### Formation energy, volume per atom and band gap for a set of crystals that contain sulfur

Below, 14 crystals that contain sulfur are listed together with their formation energy, volume per atom and band gap. All values were computed in VASP with PBE.

```json
[
  {"crystal": "SnS2O6", "structure": "Pa-3", "formation energy (eV/atom)": -1.2514, "volume per atom (Å³)": 14.824, "band gap (eV)": 1.949},
  {"crystal": "SrLi2Ta2S7", "structure": "I4/mmm", "formation energy (eV/atom)": -1.1204, "volume per atom (Å³)": 20.802, "band gap (eV)": 0.000},
  {"crystal": "Ti2InS3", "structure": "P-3m1", "formation energy (eV/atom)": -1.0897, "volume per atom (Å³)": 19.459, "band gap (eV)": 0.000},
  {"crystal": "TaCu3Se2S2", "structure": "Cmm2", "formation energy (eV/atom)": -0.5753, "volume per atom (Å³)": 22.480, "band gap (eV)": 1.704},
  {"crystal": "Cd5Hg3SeS7", "structure": "R3m", "formation energy (eV/atom)": -0.4438, "volume per atom (Å³)": 26.886, "band gap (eV)": 0.000},
  {"crystal": "BePb4Se4S", "structure": "I4mm", "formation energy (eV/atom)": -0.4144, "volume per atom (Å³)": 27.915, "band gap (eV)": 0.502},
  {"crystal": "SnPb3Te2S2", "structure": "P4/mmm", "formation energy (eV/atom)": -0.3620, "volume per atom (Å³)": 31.056, "band gap (eV)": 0.000},
  {"crystal": "V2S5", "structure": "I4/mmm", "formation energy (eV/atom)": -0.3411, "volume per atom (Å³)": 29.274, "band gap (eV)": 0.000},
  {"crystal": "GeS2", "structure": "Fdd2", "formation energy (eV/atom)": -0.3320, "volume per atom (Å³)": 29.386, "band gap (eV)": 2.260},
  {"crystal": "Tl9SbAs2S9", "structure": "P3m1", "formation energy (eV/atom)": -0.3192, "volume per atom (Å³)": 29.679, "band gap (eV)": 1.360},
  {"crystal": "Zn4Te2SeS", "structure": "P2/m", "formation energy (eV/atom)": -0.2692, "volume per atom (Å³)": 20.941, "band gap (eV)": 0.000},
  {"crystal": "ZnCdHg8S10", "structure": "C222", "formation energy (eV/atom)": -0.2374, "volume per atom (Å³)": 26.154, "band gap (eV)": 0.000},
  {"crystal": "Tl3S3N", "structure": "R3m", "formation energy (eV/atom)": 0.0860, "volume per atom (Å³)": 25.871, "band gap (eV)": 0.270},
  {"crystal": "Co2W2CS", "structure": "Pmn2_1", "formation energy (eV/atom)": 0.1478, "volume per atom (Å³)": 11.566, "band gap (eV)": 0.000}
]
```

SnPb3Te2S2 and Co2W2CS mark the two ends of the volume per atom range, at 31.056 Å³ and 11.566 Å³ respectively. Within this set, the volume per atom gives no useful indication of the formation energy. A similar volume per atom does not imply a similar formation energy: SrLi2Ta2S7 and Zn4Te2SeS agree closely in volume per atom (20.802 Å³ and 20.941 Å³), yet their formation energies are −1.1204 eV/atom and −0.2692 eV/atom.